This table holds substitution energy and change in volume per atom of 18 gallium-doped crystals that contain tellurium, all worked out by calculation in MACE 0.3.16 with MACE-MPA-0.

```
crystal,crystal structure,defect,substitution energy (eV),change in volume (%)
Ge2SnTeSe2,P3m1,"Ga-doped, cell of 24 atoms",0.137,-1.62
ZnCdTe2,R3m,"Ga-doped, cell of 28 atoms",0.548,-1.37
Sc6TeO12,R-3,"Ga-doped, cell of 38 atoms",4.713,-0.70
MgMnTe2,P-4m2,"Ga-doped, cell of 32 atoms",1.264,-0.67
CuAgHgGeTe4,I-4,"Ga-doped, cell of 40 atoms",-0.223,-0.58
ZnBeTe2,I-42d,"Ga-doped, cell of 32 atoms",0.462,-0.58
ZnCd4Te4Se,I-4m2,"Ga-doped, cell of 50 atoms",0.623,-0.55
Zn4BeTe4Se,R3m,"Ga-doped, cell of 30 atoms",0.654,-0.55
Mg3CdTe3Se,Pmm2,"Ga-doped, cell of 32 atoms",1.784,-0.47
MgTe,wurtzite,"Ga-doped, cell of 36 atoms",1.697,-0.21
Zn4BeTe2Se3,Imm2,"Ga-doped, cell of 30 atoms",0.623,-0.12
MgZn6Te7,R3m,"Ga-doped, cell of 42 atoms",0.668,-0.04
ZnCuAgSnTe4,I-4,"Ga-doped, cell of 40 atoms",0.200,0.37
Zn3Hg3Te2Se3S,P31m,"Ga-doped, cell of 36 atoms",0.416,0.56
ZnCdTeSe,P3m1,"Ga-doped, cell of 32 atoms",0.485,0.58
ZnCuAgSiTe4,I-4,"Ga-doped, cell of 32 atoms",-0.764,0.72
HgZnTe2,P6_3mc,"Ga-doped, cell of 32 atoms",0.620,1.01
ReTeS,F-43m,"Ga-doped, cell of 24 atoms",0.974,3.19
```

The smallest change in volume per atom is that of Ga-doped Ge2SnTeSe2, -1.62 %. The largest is that of Ga-doped ReTeS, 3.19 %. In this set, the change in volume per atom does not follow the substitution energy in any clear way. The defects are neutral. Their energies are for atoms exchanged with the pure elements.